Table of longitudinal speed of sound and shear modulus for crystals of space group P-6m2 that contain silver

This table gives calculated longitudinal speed of sound and shear modulus for 12 crystals of space group P-6m2 that contain silver. The method is EAM, and the program is LAMMPS 22 Jul 2025.

| crystal | longitudinal speed of sound (km/s) | shear modulus (GPa) |
|---|---|---|
| NiAg9 | 3.83 | 32 |
| Ag3Pd | 3.84 | 35 |
| CoAg3 | 4.16 | 41 |
| CoCu2Ag | 4.21 | 31 |
| CoCuAg2 | 4.34 | 39 |
| AlAg | 4.42 | 27 |
| Cu7Ag | 4.57 | 40 |
| Co2CuAg | 4.65 | 44 |
| Co2AgPd | 4.77 | 51 |
| Co3Ag | 4.91 | 51 |
| AlCo2Ag | 5.02 | 46 |
| Co6NiAg | 5.13 | 55 |

In general, the shear modulus is higher where the longitudinal speed of sound is higher, though not in every case. Compare AlAg with Ag3Pd: a higher longitudinal speed of sound for AlAg (4.42 km/s against 3.84 km/s) comes with a lower shear modulus (27 GPa against 35 GPa).